Density and lattice parameter a across crystals with the cubic perovskite structure

What we had here were 9 crystals with the cubic perovskite structure, and for each of them we calculated the density and lattice parameter a with PET-OMat-S, using UPET.

| crystal | density (g/cm³) | a (Å) |
|---|---|---|
| CsGeBr3 | 4.171 | 5.617 |
| MoPbO3 | 8.531 | 4.089 |
| NdCoO3 | 7.666 | 3.789 |
| SiPbO3 | 8.949 | 3.746 |
| CsSrI3 | 3.672 | 6.478 |
| LaCrO3 | 6.566 | 3.924 |
| SrTiO3 | 4.971 | 3.943 |
| YScO3 | 4.655 | 4.018 |
| CsMnF3 | 4.783 | 4.397 |

There was a rough trend the other way round: a larger lattice parameter a tended to come with a lower density. One exception was MoPbO3 against LaCrO3. MoPbO3 had the larger lattice parameter a (4.089 Å against 3.924 Å), yet its density was higher, 8.531 g/cm³ against 6.566 g/cm³. The lattice parameter a alone did not settle the density. MoPbO3 at 4.089 Å and YScO3 at 4.018 Å were close in lattice parameter a, yet their densities were 8.531 g/cm³ and 4.655 g/cm³.